### Calculated mean nearest-neighbour distance and density of crystals that contain boron

Using PET-MAD-S 1.6 as implemented in UPET, the mean nearest-neighbour distance and density were computed for 14 crystals that contain boron. The table summarizes these values.

| crystal | mean nearest-neighbour distance (Å) | density (g/cm³) |
|---|---|---|
| In4B4Sb5As3 (Pmm2) | 2.37 | 5.918 |
| Ga4B2Sb5P (P1) | 2.32 | 5.620 |
| ThRu2B2 (Fddd) | 2.24 | 10.295 |
| GaCdB4 (Pmmm) | 2.05 | 5.937 |
| ThReB4 (Cmmm) | 2.01 | 11.723 |
| CrB (I4_1/amd) | 1.96 | 6.371 |
| FeNiB2 (Pmn2_1) | 1.94 | 7.324 |
| PbBIF4 (F-43m) | 1.94 | 5.808 |
| Cr3B4 (Immm) | 1.91 | 6.074 |
| Al3Ga2BN6 (P31m) | 1.77 | 4.438 |
| Sc2InBN4 (P2/m) | 1.76 | 4.382 |
| B4AsN3 (P-43m) | 1.70 | 4.273 |
| ScBN2 (P3m1) | 1.69 | 3.370 |
| SrBPF10 (P-62m) | 1.60 | 3.105 |

A higher density usually goes together with a larger mean nearest-neighbour distance in this table. The comparison of FeNiB2 with Ga4B2Sb5P runs against this pattern. Although FeNiB2 has a higher density (7.324 g/cm³ versus 5.620 g/cm³), its mean nearest-neighbour distance of 1.94 Å is smaller than that of Ga4B2Sb5P (2.32 Å). The largest mean nearest-neighbour distance in the table belongs to In4B4Sb5As3 (2.37 Å), while SrBPF10 has the smallest (1.60 Å).